The table lists 14 crystals that contain boron with their effective electron mass and mean nearest-neighbour distance. We calculate all values with r2SCAN+D3(BJ) in VASP.

| crystal | electron mass (mₑ) | mean nearest-neighbour distance (Å) |
|---|---|---|
| AlB3PN3 (Pmm2) | 0.561 | 1.5418 |
| AlBAsN (Amm2) | 0.521 | 1.6639 |
| BAs (zinc blende) | 0.286 | 2.0640 |
| AlGa2BP4 (Pmm2) | 0.344 | 2.0968 |
| AlBN2 (Pmm2) | 0.474 | 1.5427 |
| GaB3N4 (C2/m) | 0.691 | 1.5074 |
| InBPN (P-6m2) | 0.267 | 1.9672 |
| InB5N6 (P-62m) | 0.403 | 1.5138 |
| Al4B4PN7 (Pmm2) | 0.590 | 1.6001 |
| AlGa2BN4 (Pmm2) | 0.297 | 1.6886 |
| ScB6N7 (Fmm2) | 0.699 | 1.4737 |
| AlB7P8 (Fmm2) | 0.305 | 1.8800 |
| AlB7As8 (Pmm2) | 0.330 | 1.9640 |
| BN (wurtzite) | 0.403 | 1.5587 |

The mean nearest-neighbour distance and the effective electron mass tend to move in opposite directions. A larger mean nearest-neighbour distance usually goes with a smaller effective electron mass. An exception is Al4B4PN7 against InB5N6. Its mean nearest-neighbour distance is larger (1.6001 Å against 1.5138 Å), yet its effective electron mass is larger (0.590 mₑ against 0.403 mₑ). We see the same break with AlGa2BP4 and AlGa2BN4. For AlGa2BP4, the mean nearest-neighbour distance is 2.0968 Å and the effective electron mass is 0.344 mₑ. For AlGa2BN4, the mean nearest-neighbour distance is 1.6886 Å and the effective electron mass is 0.297 mₑ. So AlGa2BP4 has the larger mean nearest-neighbour distance, yet its effective electron mass is larger. InBPN shows the smallest effective electron mass, 0.267 mₑ. ScB6N7 shows the largest, 0.699 mₑ. Group the crystals. Those that contain nitrogen (10 of them) average 0.491 mₑ in effective electron mass. The remaining ones average 0.316 mₑ. The mean nearest-neighbour distance of AlBAsN is 1.6639 Å. The mean nearest-neighbour distance of AlGa2BN4 is 1.6886 Å, nearly the same. Yet the effective electron mass is 0.521 mₑ for AlBAsN and 0.297 mₑ for AlGa2BN4.

Not every crystal here is known to be makeable. These calculations do not settle that, and some crystals exist only on paper.